These 8 yttrium-doped crystals that contain oxygen are listed with their maximum gap near the Fermi level and substitution energy, which we calculated with r2SCAN in VASP 6.6.1.

| crystal | crystal structure | defect | max. gap near the Fermi level (eV) | substitution energy (eV) |
|---|---|---|---|---|
| SrSc2O4 | Cmcm | Y-doped, cell of 42 atoms | 3.20 | −0.5 |
| CaSc2O4 | Cmcm | Y-doped, cell of 42 atoms | 3.20 | −0.4 |
| BaTiO3 | P4mm | Y-doped, cell of 40 atoms | 2.49 | −0.3 |
| LaNbO4 | C2/c | Y-doped, cell of 24 atoms | 4.19 | 0.0 |
| Hf3TiO8 | P-43m | Y-doped, cell of 48 atoms | 3.90 | 2.3 |
| CaSO4 | Cmcm | Y-doped, cell of 48 atoms | 6.49 | 2.4 |
| Zr3HfO8 | Pmm2 | Y-doped, cell of 24 atoms | 4.46 | 2.5 |
| ThSiO4 | I4_1/amd | Y-doped, cell of 48 atoms | 5.66 | 3.7 |

On the whole, the crystals with a higher substitution energy are also the ones with a larger maximum gap near the Fermi level. Take Y-doped BaTiO3 and Y-doped SrSc2O4: the substitution energy is higher for Y-doped BaTiO3 (−0.3 eV against −0.5 eV), but the maximum gap near the Fermi level is smaller (2.49 eV against 3.20 eV). The highest substitution energy belongs to Y-doped ThSiO4, at 3.7 eV, and the lowest substitution energy to Y-doped SrSc2O4, at −0.5 eV.

All defects here are neutral. Their energies are for atoms exchanged with the pure elements.